Defect formation energy and gap between filled and empty levels across point defects in crystals that contain oxygen

The following table covers 10 point defects in crystals that contain oxygen and gives their defect formation energy and gap between filled and empty levels as calculated with PBEsol in SIESTA 5.4.2.

| crystal | crystal structure | defect | defect formation energy (eV) | gap between filled and empty levels (eV) |
|---|---|---|---|---|
| Hf2SiGeO8 | I-4 | Hf vacancy (site 2 of 2), cell of 23 atoms | 17.368 | 0.000 |
| MgZnO2 | Cm | Mg vacancy (site 2 of 3), cell of 35 atoms | 8.712 | 0.000 |
| ZrHfSi2O8 | I-4m2 | Si vacancy (site 1 of 2), cell of 35 atoms | 14.840 | 0.000 |
| Ba2LaSbO6 | R-3 | Sb vacancy, cell of 39 atoms | 11.944 | 0.000 |
| Li4Cd2SiGeO8 | Pm | Cd vacancy (site 1 of 2), cell of 31 atoms | 5.479 | 0.000 |
| Li2TaNbO6 | R3 | O vacancy (site 2 of 2), cell of 39 atoms | 6.460 | 0.341 |
| MgTa2O6 | P4_2/mnm | O vacancy (site 1 of 2), cell of 35 atoms | 6.761 | 0.616 |
| AlGaIn2O6 | Cm | O vacancy (site 3 of 6), cell of 29 atoms | 5.247 | 1.540 |
| SnSiO4 | Cmmm | Si-on-Sn antisite, −1% biaxial strain in the (001) plane, cell of 24 atoms | -3.490 | 1.918 |
| Ge2N2O | Cmc2_1 | O vacancy, cell of 29 atoms | 3.044 | 2.548 |

The defect formation energy ranges from -3.490 eV for the Si-on-Sn antisite in SnSiO4 up to 17.368 eV for the Hf vacancy in Hf2SiGeO8. In general, where the gap between filled and empty levels is larger, the defect formation energy is lower. The trend fails for the O vacancy in MgTa2O6 against the Cd vacancy in Li4Cd2SiGeO8: the O vacancy in MgTa2O6 leads in gap between filled and empty levels (0.616 eV against 0.000 eV), but its defect formation energy is higher (6.761 eV against 5.479 eV).

Defect energies refer to neutral defects, with atoms exchanged with the pure elements.